Listed are 9 tungsten-doped crystals together with their gap between filled and empty levels, change in volume per atom and distance to the site's neighbours. The numbers come from calculations with HSE06, run in the unnamed code.

```
crystal  crystal structure                     defect  gap between filled and empty levels (eV)  change in volume (%)  mean distance to neighbours (Å)
CaF2              fluorite  W-doped, cell of 24 atoms                                      1.82                 1.649                           2.4205
ZrO2                P2_1/c  W-doped, cell of 24 atoms                                      2.25                -1.211                           2.1064
ZnS                 P6_3mc  W-doped, cell of 48 atoms                                      0.80                 0.324                           2.3503
TiO2                  Pnma  W-doped, cell of 24 atoms                                      0.87                 1.632                           2.0053
LaVO4               P2_1/c  W-doped, cell of 24 atoms                                      2.35                 1.177                           1.7963
HfO2              P4_2/nmc  W-doped, cell of 48 atoms                                      3.14                -0.822                           2.0237
MgMoO4                C2/m  W-doped, cell of 24 atoms                                      5.44                 0.252                           1.7702
CuInS2               I-42d  W-doped, cell of 40 atoms                                      0.34                -1.007                           2.3199
GaCuSe2              I-42d  W-doped, cell of 40 atoms                                      0.00                 1.785                           2.4318
```

By and large, the gap between filled and empty levels and the distance to the site's neighbours move in opposite directions here: where the gap between filled and empty levels is larger, the distance to the site's neighbours is usually smaller. W-doped CaF2 runs against this trend. Its gap between filled and empty levels is larger than that of W-doped CuInS2 (1.82 eV against 0.34 eV), yet its distance to the site's neighbours is larger (2.4205 Å against 2.3199 Å). A mean gap between filled and empty levels of 2.81 eV is found for the 5 crystals that contain oxygen, against 0.74 eV for the remaining ones.